For 11 crystals of three elements, the table reports the density and band gap as calculated with PBE in Quantum ESPRESSO 7.5.

| crystal | structure | density (g/cm³) | band gap (eV) |
|---|---|---|---|
| Rb2TeF6 | Fm-3m | 3.513 | 4.10 |
| CdPbF4 | P4/mmm | 6.965 | 2.93 |
| Nb2PbO6 | R3 | 6.310 | 2.77 |
| Sr2SeS | P4/mmm | 4.027 | 2.36 |
| Ba3BiN | P6_3/mmc | 6.016 | 0.73 |
| PdPBr | P2_12_12_1 | 5.505 | 0.15 |
| ZrHfN2 | C2/m | 10.367 | 0.00 |
| Ta3NbRu4 | I4/mmm | 13.472 | 0.00 |
| Hf3CN2 | I4/mmm | 13.259 | 0.00 |
| TiTaNi4 | F-43m | 10.046 | 0.00 |
| NiPtSi | P6_3/mmc | 12.149 | 0.00 |

A larger band gap generally goes along with a lower density in this table, although the trend is not strict. Against the trend, the density of CdPbF4 is higher than that of PdPBr, 6.965 g/cm³ against 5.505 g/cm³, although its band gap is larger, 2.93 eV against 0.15 eV.

The band gaps from PBE usually fall below the measured ones.